## Table of longitudinal speed of sound, elastic constant C11 and lattice parameter a for crystals of space group P4/m that contain oxygen

For 6 crystals of space group P4/m that contain oxygen I computed longitudinal speed of sound, elastic constant C11 and lattice parameter a at the SevenNet-l3i5 level in SevenNet 0.13.0. The table gives the values.

\begin{tabular}{lrrr}
\hline
crystal & longitudinal speed of sound (km/s) & C11 (GPa) & a (Å) \\
\hline
Sr2HfSnO6 & 6.3 & 245.13 & 5.764 \\
Li2TaNbO6 & 7.0 & 223.27 & 5.448 \\
Li2NbSbO6 & 7.5 & 220.82 & 5.420 \\
Li2NbVO6 & 8.1 & 216.61 & 5.293 \\
Na2TaNbO6 & 6.8 & 203.25 & 5.561 \\
Li2NbBiO6 & 6.1 & 174.70 & 5.563 \\
\hline
\end{tabular}

The largest value of lattice parameter a in this set, 5.764 Å, is that of Sr2HfSnO6. The smallest, 5.293 Å, is that of Li2NbVO6. On the whole, a higher longitudinal speed of sound goes with a smaller lattice parameter a in this table. This does not hold for Sr2HfSnO6 and Li2NbBiO6. Although Sr2HfSnO6 has the higher longitudinal speed of sound (6.3 km/s against 6.1 km/s), its lattice parameter a of 5.764 Å is larger than that of Li2NbBiO6, 5.563 Å.